## Density, c-axis product of resistivity and mean free path, Drude plasma energy and lattice parameter a for a set of crystals of space group R32

The table lists the density, c-axis product of resistivity and mean free path, Drude plasma energy and lattice parameter a of 8 crystals of space group R32, calculated with PBE in VASP.

```
crystal,density (g/cm³),c-axis product of resistivity and mean free path (×10⁻¹⁶ Ω m²),Drude plasma energy (eV),a (Å)
W2MoC3,13.16,36.1,3.123,5.06
VW2N3,12.99,6.1,6.102,4.92
VMo2N3,8.14,6.1,5.895,4.91
VCr2N3,6.61,6.0,4.487,4.68
Ni3S2,5.91,18.5,3.005,5.73
V3S2,5.01,8.6,2.386,5.18
Ti3S2,4.17,46.2,1.501,5.44
ZrBe5,3.23,21.9,3.634,4.19
```

With 6.102 eV, VW2N3 has the highest Drude plasma energy of all entries, whereas the Drude plasma energy of Ti3S2, 1.501 eV, is the lowest. Drude plasma energy and c-axis product of resistivity and mean free path are negatively correlated in this set: crystals whose Drude plasma energy is higher mostly have a smaller c-axis product of resistivity and mean free path. This does not apply to every pair. W2MoC3 has a higher Drude plasma energy than V3S2 (3.123 eV and 2.386 eV) and nevertheless a larger c-axis product of resistivity and mean free path (36.1 ×10⁻¹⁶ Ω m² and 8.6 ×10⁻¹⁶ Ω m²). Among the entries, 3 crystals contain nitrogen. Their mean Drude plasma energy is 5.495 eV, against 2.730 eV for the rest of the table. Down the group, the Drude plasma energy rises at each step: VCr2N3 4.487 eV, VMo2N3 5.895 eV, VW2N3 6.102 eV.

PBE usually gives volumes slightly larger than measured, and therefore densities that are slightly too low.